**Formation energy, mean nearest-neighbour distance and density of crystals of four elements**

We calculate the formation energy, mean nearest-neighbour distance and density of 10 crystals of four elements with PBE, running CP2K, and collect the results in this table. The calculations do not produce the mean atomic mass. We compute it from the formula.

\begin{tabular}{lrrrrr}
\hline
crystal & structure & formation energy (eV/atom) & mean nearest-neighbour distance (Å) & density (g/cm³) & mean atomic mass (u) \\
\hline
ZnCdHg4Te6 & C2 & -0.1930 & 2.748 & 7.319 & 145.48 \\
Cs2RbPb3I9 & P-3m1 & -1.1632 & 3.474 & 4.424 & 141.00 \\
Pd2Pt4Si2Ge & Immm & -0.5599 & 2.489 & 12.734 & 124.66 \\
HfCo2PdSi4 & Pm & -0.3798 & 2.381 & 7.666 & 64.39 \\
ZrHf2TaO8 & C222 & -3.2716 & 2.039 & 7.554 & 63.10 \\
Cu2ZnSnS4 & I-42m & -0.4833 & 2.351 & 4.412 & 54.93 \\
ReWMoO9 & P3m1 & -1.9405 & 1.880 & 6.158 & 50.83 \\
Sr4NbSbO8 & C2/m & -2.4412 & 2.200 & 4.967 & 49.51 \\
LiPd2AsO4 & P4/nmm & -0.9640 & 1.999 & 5.706 & 44.84 \\
Li2AlCoO4 & C2/m & -2.1118 & 1.962 & 4.116 & 20.47 \\
\hline
\end{tabular}

The table's largest mean nearest-neighbour distance belongs to Cs2RbPb3I9 (3.474 Å), its smallest to ReWMoO9 (1.880 Å). The data show a tendency for the mean atomic mass to follow the mean nearest-neighbour distance, so crystals with a larger mean nearest-neighbour distance mostly show a higher mean atomic mass. LiPd2AsO4 breaks the pattern relative to ReWMoO9. Its mean nearest-neighbour distance is larger (1.999 Å against 1.880 Å), while its mean atomic mass is lower (44.84 u against 50.83 u).